We calculated the bulk modulus and lattice thermal conductivity at 300 K of 13 crystals that contain gallium with PET-MAD-S 1.6, using UPET 0.3.1, and collected the results in this table.

\begin{tabular}{lrr}
\hline
crystal & bulk modulus (GPa) & lattice thermal conductivity at 300 K (W/(m K)) \\
\hline
GaIn3Sb4 (Pmm2) & 43.7 & 11.01 \\
Al2GaInSb4 (P-4m2) & 48.0 & 15.58 \\
Ga5Sb3P2 (R3m) & 57.5 & 17.43 \\
Al2Ga2InAs5 (Imm2) & 63.5 & 19.62 \\
Ga2InAsP2 (I-4m2) & 67.3 & 30.00 \\
Al3GaInP5 (R3m) & 76.2 & 34.98 \\
Al3Ga2As3P2 (R3m) & 71.2 & 35.68 \\
GaIn2P3 (P3m1) & 68.3 & 36.70 \\
Al4GaP5 (I-4) & 79.8 & 39.81 \\
Al2GaP3 (Imm2) & 79.7 & 42.49 \\
Al4GaN5 (I-4) & 194.0 & 97.91 \\
GaB3P4 (P-43m) & 140.6 & 106.25 \\
GaN (zinc blende) & 189.4 & 222.00 \\
\hline
\end{tabular}

There is a general tendency here: the bulk modulus is mostly higher where the lattice thermal conductivity at 300 K is higher. GaIn2P3 and Al3GaInP5 go against the trend. With 36.70 W/(m K) against 34.98 W/(m K), GaIn2P3 has the higher lattice thermal conductivity at 300 K, yet its bulk modulus of 68.3 GPa is lower than the 76.2 GPa of Al3GaInP5. The 6 crystals that contain indium have a mean lattice thermal conductivity at 300 K of 24.65 W/(m K), the others one of 80.22 W/(m K).